For 18 crystals of two elements, density and mean nearest-neighbour distance were calculated with PET-OMat-S in UPET 0.3.1 and are given in the table. The mean atomic mass was not calculated but followed from the formula.

| crystal | mean atomic mass (u) | density (g/cm³) | mean nearest-neighbour distance (Å) |
|---|---|---|---|
| Si9Ge (Imm2) | 32.5 | 2.61 | 2.37 |
| MgSe (zinc blende) | 51.6 | 3.18 | 2.60 |
| Al4W (Cm) | 58.4 | 6.01 | 2.63 |
| CuO (rock salt) | 39.8 | 6.91 | 2.12 |
| MnGa (P2_13) | 62.3 | 7.40 | 2.52 |
| MnAs (Pnma) | 64.9 | 7.62 | 2.36 |
| RuGe2 (fluorite) | 82.1 | 7.80 | 2.57 |
| Co3N (P6_322) | 47.7 | 8.21 | 1.87 |
| FeNi (P3m1) | 57.3 | 8.47 | 2.50 |
| YPt (Pnma) | 142.0 | 10.56 | 2.89 |
| TaSb (NiAs type) | 151.4 | 10.83 | 2.87 |
| GaAu (Cmmm) | 133.3 | 11.60 | 2.66 |
| Co3W (P6_3/mmc) | 90.2 | 12.99 | 2.50 |
| Ru3W (Pmmm) | 121.8 | 14.03 | 2.70 |
| MnW (Cmmm) | 119.4 | 14.24 | 2.58 |
| NiW (P4/mmm) | 121.3 | 15.06 | 2.66 |
| W3Mo (R-3m) | 161.9 | 16.72 | 2.75 |
| OsRe3 (Pm-3n) | 187.2 | 20.58 | 2.55 |

On the whole, a higher mean atomic mass went with a larger mean nearest-neighbour distance in this table. Against this tendency, Co3W had a higher mean atomic mass than MgSe (90.2 u and 51.6 u) but a smaller mean nearest-neighbour distance (2.50 Å and 2.60 Å). OsRe3 and NiW were a further exception: OsRe3 had the higher mean atomic mass (187.2 u against 121.3 u), yet its mean nearest-neighbour distance was smaller than that of NiW (2.55 Å against 2.66 Å). The mean nearest-neighbour distance ranged from 1.87 Å for Co3N to 2.89 Å for YPt.